For 7 films that contain arsenic we ran PBE calculations in PySCF. The table shows the resulting electron affinity and band gap. The geometries come from an earlier relaxation with PBEsol.

```
crystal           crystal structure    film  electron affinity (eV)  band gap (eV)
K2HgAs(10-10)              P6_3/mmc   9.0 Å                     2.2           0.19
Ba2CdAs2(100)                Cmc2_1   6.8 Å                     2.7           0.67
AlInAs2(11-20)                  R3m   8.3 Å                     3.9           1.21
In3As2P(11-20)                 P3m1   8.5 Å                     3.9           1.04
AlIn4AsP4(11-20)                R3m   8.3 Å                     4.0           1.36
InAs(110)               zinc blende  10.7 Å                     4.0           0.69
B6As(0001)                     R-3m   7.9 Å                     4.2           1.32
```

If you compare pairs of crystals, the one with the larger band gap mostly also has the larger electron affinity. The tendency does not hold for AlInAs2(11-20) and InAs(110). The band gap of AlInAs2(11-20) is 1.21 eV and that of InAs(110) is 0.69 eV, but the electron affinity of AlInAs2(11-20) (3.9 eV) is smaller than that of InAs(110) (4.0 eV).